### Results for crystals of two elements, Debye temperature, minimum direct gap and Young's modulus

For 8 crystals of two elements I computed the Debye temperature, minimum direct gap and Young's modulus with HSE06 in VASP, and the results are collected in the table below.

```
crystal  structure  elastic Debye temperature (K)  minimum direct gap (eV)  Young's modulus (GPa)
Ag2Se        Pn-3m                          50.81                     2.42                      3
CdSe      wurtzite                         187.00                     1.57                     44
MgTe      wurtzite                         194.38                     3.31                     35
CdS       wurtzite                         226.86                     2.20                     51
ZnS       wurtzite                         354.97                     3.36                     88
ZnO       wurtzite                         421.38                     2.47                    126
SiGe        P6_3mc                         480.19                     1.47                    154
AlN       wurtzite                         961.02                     5.64                    329
```

Of all the entries, AlN shows the highest Young's modulus (329 GPa) and Ag2Se the lowest (3 GPa). As a rough rule in this table, the Debye temperature is higher for crystals whose Young's modulus is higher, although not every pair follows it. This does not hold for CdSe and MgTe: the Young's modulus of CdSe is higher (44 GPa compared with 35 GPa), but its Debye temperature is lower, 187.00 K against 194.38 K.